Results for films with (100) faces that contain silicon: work function and density of states near the Fermi level

The table lists work function and density of states near the Fermi level for 17 films with (100) faces that contain silicon, calculated with PBEsol in GPAW. Structures were relaxed beforehand with PBE.

| crystal | crystal structure | film | work function (eV) | DOS within 0.2 eV of the Fermi level (states/eV per atom) |
|---|---|---|---|---|
| Hf2TiNbSi4(100) | – | 7 Å, Nb at the surface | 4.0 | 0.7 |
| ZrTiCoSi2(100) | I-4m2 | 7.6 Å | 4.1 | 0.8 |
| Ni3Si2Ge(100) | – | 8 Å, Ge at the surface | 4.8 | 0.6 |
| HfTiSi2(100) | – | 7 Å, Ti at the surface | 3.8 | 0.6 |
| NiSi(100) | – | 8 Å, Si at the surface | 4.9 | 0.5 |
| LiYAlSi2(100) | Imm2 | 6.0 Å | 3.9 | 0.5 |
| TiSi2(100) | Fddd | 6.0 Å | 4.0 | 0.7 |
| TaSi2(100) | I4/mmm | 9.8 Å | 4.7 | 0.6 |
| TiSi(100) | – | 10 Å, Si at the surface | 3.1 | 0.6 |
| Si2GeC(100) | Pmn2_1 | 5.0 Å | 5.0 | 0.3 |
| Ti3Si2C(100) | – | 10 Å, C at the surface | 3.0 | 0.4 |
| YCoIrSi2(100) | I-4m2 | 9.9 Å | 4.4 | 0.7 |
| Ti3AlSi2(100) | – | 10 Å, Al at the surface | 3.4 | 0.7 |
| Pd4Si3Ge(100) | – | 11 Å, Ge at the surface | 4.7 | 0.5 |
| TiMoSi2(100) | Pmn2_1 | 4.0 Å | 4.5 | 0.9 |
| Si2SeO3(100) | – | 8 Å, Se at the surface | 3.5 | 0.1 |
| NiPdSi2(100) | Pmn2_1 | 8.5 Å | 4.8 | 0.4 |

The work function and the density of states near the Fermi level show no clear relation in this table. Of all entries, Si2GeC(100) has the largest work function, at 5.0 eV, and Ti3Si2C(100) the smallest, at 3.0 eV. Averaged over the 3 crystals that contain germanium, the work function is 4.8 eV. For the rest it is 4.0 eV.